Listed are 13 crystals that contain aluminium and their band gap and effective hole mass. The calculations used PBEsol and were carried out in SIESTA. No calculation lies behind the mean atomic mass. It follows directly from the formula.

| crystal | band gap (eV) | mean atomic mass (u) | hole mass (mₑ) |
|---|---|---|---|
| Al3Si6N11 (P4bm) | 1.1 | 20.18 | 1.22 |
| AlB3P4 (Cm) | 0.4 | 22.91 | 0.33 |
| MgAlInO4 (R3m) | 2.5 | 32.87 | 2.54 |
| Y2Al3GaN6 (P1) | 2.2 | 34.38 | 1.24 |
| Al5InP6 (Cm) | 1.4 | 36.30 | 0.31 |
| Al3InP4 (I-42m) | 1.5 | 39.96 | 0.31 |
| Al2GaAsP2 (I-4m2) | 1.4 | 43.43 | 0.26 |
| YAlInN3 (P3m1) | 1.5 | 45.45 | 0.65 |
| Sc2AlAs2P (P-6m2) | 0.3 | 49.62 | 0.45 |
| TaAlPb2O6 (P4/mmm) | 1.4 | 71.83 | 0.47 |
| AlInCu2Se4 (I-4) | 0.4 | 73.10 | 0.18 |
| AlIn4SbP4 (I-4) | 0.9 | 73.19 | 0.16 |
| Al3Ga2Sb4As (Imm2) | 0.5 | 78.24 | 0.11 |

- The effective hole mass is largest for MgAlInO4, at 2.54 mₑ, and smallest for Al3Ga2Sb4As, at 0.11 mₑ.
- There is a broad trend in the table. A larger effective hole mass tends to go with a lower mean atomic mass, though not in every case.
- TaAlPb2O6 and Al5InP6 go against this. Although TaAlPb2O6 has the larger effective hole mass of the two (0.47 mₑ and 0.31 mₑ), its mean atomic mass of 71.83 u is higher than the 36.30 u of Al5InP6.
- Likewise, YAlInN3 has a larger effective hole mass than AlB3P4 (0.65 mₑ against 0.33 mₑ), while its mean atomic mass is higher (45.45 u against 22.91 u).
- Taken as a group, the 6 crystals that contain phosphorus have a mean effective hole mass of 0.30 mₑ. The remaining crystals have a mean of 0.92 mₑ.

With PBEsol, calculated band gaps tend to come out smaller than measured values.